## Films that contain oxygen and their calculated mean nearest-neighbour distance, ionisation energy and band gap

Each of the 10 films that contain oxygen in the table was calculated with r2SCAN+D4 using the unnamed code, and the columns give their mean nearest-neighbour distance, ionisation energy and band gap.

| crystal | crystal structure | film | mean nearest-neighbour distance (Å) | ionisation energy (eV) | band gap (eV) |
|---|---|---|---|---|---|
| Sr3SiO(001) | Pnma | 10.6 Å | 2.63 | 1.88 | 0.269 |
| LaCuO2(10-10) | R-3m | 6.7 Å | 1.88 | 3.84 | 0.359 |
| LaBiTeO2(100) | I4mm | 6.1 Å | 2.45 | 4.60 | 0.381 |
| Ba2Sr2P2O(100) | I4/mmm | 9.6 Å | 2.77 | 2.23 | 0.924 |
| Ba2Cu2O3(100) | C2/m | 12.9 Å | 1.98 | 3.46 | 2.103 |
| Al2Ga2SiO8(001) | C2/m | 7.5 Å | 1.78 | 6.86 | 2.252 |
| MgO(11-20) | wurtzite | 6.6 Å | 1.91 | 5.86 | 3.713 |
| Li3Al2GaO6(010) | C2/m | 8.5 Å | 1.88 | 6.27 | 4.111 |
| LaAlO3(11-20) | R-3c | 10.7 Å | 1.97 | 6.45 | 4.263 |
| SiO2(101) | P4_12_12 | 8.2 Å | 1.62 | 9.02 | 6.284 |

The mean nearest-neighbour distance ranges from 1.62 Å for SiO2(101) to 2.77 Å for Ba2Sr2P2O(100). On the whole, the ionisation energy is lower where the mean nearest-neighbour distance is larger. An exception is found in LaAlO3(11-20) and LaCuO2(10-10), where the crystal with the larger mean nearest-neighbour distance, LaAlO3(11-20) (1.97 Å against 1.88 Å), has the higher ionisation energy, 6.45 eV against 3.84 eV. Ba2Cu2O3(100) and LaAlO3(11-20) have nearly the same mean nearest-neighbour distance (1.98 Å and 1.97 Å), but clearly different values of ionisation energy, 3.46 eV and 6.45 eV.